The table covers 13 crystals of space group R-3m. Its columns give the elastic constant C11, Debye temperature, elastic constant C13 and minimum direct gap. Every value comes from a calculation with PBEsol in Quantum ESPRESSO.

| crystal | C11 (GPa) | elastic Debye temperature (K) | C13 (GPa) | minimum direct gap (eV) |
|---|---|---|---|---|
| Ca2SbI | 54.4 | 204.10 | 17 | 1.449 |
| RbLaS2 | 80.1 | 255.55 | 24 | 2.704 |
| K4CdSb2 | 24.6 | 140.49 | 6 | 0.908 |
| KInS2 | 88.0 | 299.43 | 27 | 2.124 |
| KYTe2 | 59.4 | 203.27 | 19 | 2.082 |
| CsInS2 | 73.5 | 236.49 | 29 | 2.002 |
| Sr2IN | 89.9 | 262.98 | 24 | 1.847 |
| Ba2AuClO2 | 74.0 | 175.09 | 32 | 2.280 |
| Ba2CuIO2 | 68.4 | 188.09 | 30 | 2.135 |
| BaHgO2 | 64.1 | 158.37 | 46 | 2.695 |
| KScO2 | 232.8 | 605.04 | 43 | 4.106 |
| CsYTe2 | 51.3 | 179.02 | 20 | 1.850 |
| NaPt2S3 | 106.5 | 191.74 | 21 | 1.007 |

In minimum direct gap, KScO2 leads the table with 4.106 eV. K4CdSb2 comes last with 0.908 eV. Where the minimum direct gap is larger, the elastic constant C13 is mostly higher too. RbLaS2 is an exception. Its minimum direct gap is larger than that of Ba2CuIO2, 2.704 eV against 2.135 eV. Yet its elastic constant C13 is lower, 24 GPa against 30 GPa. Compare RbLaS2 and BaHgO2. Their minimum direct gap is close, at 2.704 eV and 2.695 eV. Their elastic constant C13 is far apart, at 24 GPa and 46 GPa. The crystals that contain oxygen number 4. They have a mean minimum direct gap of 2.804 eV. For the rest it is 1.775 eV.